The following data cover 14 crystals of space group Imm2. Their Young's modulus and effective electron mass were calculated with LDA, using CP2K.

| crystal | Young's modulus (GPa) | electron mass (mₑ) |
|---|---|---|
| Al3Sb2As | 89 | 0.353 |
| Al3SbAs2 | 97 | 0.347 |
| GaB2P3 | 260 | 0.316 |
| Si5Sn | 139 | 0.257 |
| Mg3Se2S | 47 | 0.191 |
| AlGa2SbP2 | 112 | 0.169 |
| Al2GaSb2As | 89 | 0.151 |
| ZnCd4Se2S3 | 55 | 0.079 |
| Al2InAs3 | 95 | 0.077 |
| Zn3Hg2SeS4 | 68 | 0.065 |
| Cd4HgS5 | 49 | 0.064 |
| AlIn4AsP4 | 90 | 0.062 |
| Ga3As2P | 122 | 0.051 |
| AlGa2SbAs2 | 100 | 0.042 |

In this table the Young's modulus and the effective electron mass show no clear relation. The 4 crystals that contain sulfur have a mean Young's modulus of 55 GPa, against 119 GPa for the rest. The highest Young's modulus in the table belongs to GaB2P3, at 260 GPa, and the lowest to Mg3Se2S, at 47 GPa. The Young's modulus of Al3Sb2As, 89 GPa, is close to that of AlIn4AsP4, 90 GPa. Their effective electron masses, however, are 0.353 mₑ and 0.062 mₑ.